### Crystals of space group I-4 that contain oxygen compared by minimum direct gaps

This table gives the minimum direct gaps of 9 crystals of space group I-4 that contain oxygen. The figures were calculated, using G0W0@PBEsol within VASP. The geometries used here come from an earlier relaxation with PBEsol. Bear in mind that the mean atomic mass is a property of the formula alone and not an output of the calculations.

| crystal | minimum direct gap (eV) | mean atomic mass (u) |
|---|---|---|
| BaSrHfTiO6 | 4.330 | 55 |
| ZrHfGe2O8 | 6.176 | 45 |
| Zr2HfTiO8 | 5.404 | 45 |
| ZrHfTi2O8 | 5.223 | 41 |
| CdSO4 | 6.934 | 35 |
| BAsO4 | 7.790 | 25 |
| AlPO4 | 9.024 | 20 |
| BeSO4 | 10.527 | 18 |
| LiSiBO4 | 10.020 | 16 |

The minimum direct gap ranges from 4.330 eV for BaSrHfTiO6 up to 10.527 eV for BeSO4. There is a tendency, rather than a strict rule, for a larger minimum direct gap to accompany a lower mean atomic mass. The trend does not hold for ZrHfGe2O8 and ZrHfTi2O8. Although the minimum direct gap of ZrHfGe2O8 is larger (6.176 eV against 5.223 eV), its mean atomic mass of 45 u is higher than the 41 u of ZrHfTi2O8.